Calculations with r2SCAN, performed in VASP, yield the effective electron mass, band gap and formation energy of the 14 crystals of space group Cm listed below.

| crystal | electron mass (mₑ) | band gap (eV) | formation energy (eV/atom) |
|---|---|---|---|
| AlGaSbP | 0.2 | 0.6 | -0.3629 |
| Zn5CdO6 | 0.2 | 0.9 | -1.5601 |
| AlGa2SbAs2 | 0.1 | 1.0 | -0.4047 |
| Mg2ZnCd3O6 | 0.2 | 1.0 | -1.8241 |
| MgZnCd4Te6 | 0.1 | 1.4 | -0.6385 |
| MgZnCd2Te4 | 0.1 | 1.6 | -0.6748 |
| Mg4ZnCd2O7 | 0.3 | 1.8 | -2.2363 |
| Zn3Al2SnO8 | 0.3 | 2.3 | -2.2891 |
| ZrTi2GeO8 | 1.2 | 3.0 | -3.0378 |
| BaMgI2F2 | 0.9 | 3.1 | -2.8383 |
| Ta4Nb2O15 | 1.8 | 3.2 | -3.0000 |
| Y2HfTiO7 | 2.4 | 3.2 | -3.7220 |
| Ca4I5Br3 | 0.7 | 4.0 | -2.1424 |
| Sc2HfGeO7 | 1.7 | 5.0 | -3.2780 |

The largest band gap in the table belongs to Sc2HfGeO7, with 5.0 eV, and the smallest to AlGaSbP, with 0.6 eV. The band gap and the formation energy tend to move in opposite directions across the table. Of Ca4I5Br3 and ZrTi2GeO8, it is Ca4I5Br3 that has the larger band gap (4.0 eV, against 3.0 eV for ZrTi2GeO8). Its formation energy, however, is higher: -2.1424 eV/atom against -3.0378 eV/atom. Another case of this kind concerns MgZnCd4Te6 and Zn5CdO6. Although the band gap of MgZnCd4Te6 (1.4 eV) is larger than that of Zn5CdO6 (0.9 eV), the formation energy of MgZnCd4Te6, -0.6385 eV/atom, is higher than the -1.5601 eV/atom found for Zn5CdO6. The mean band gap is 1.3 eV over the 5 crystals that contain cadmium and 2.8 eV over the remaining ones.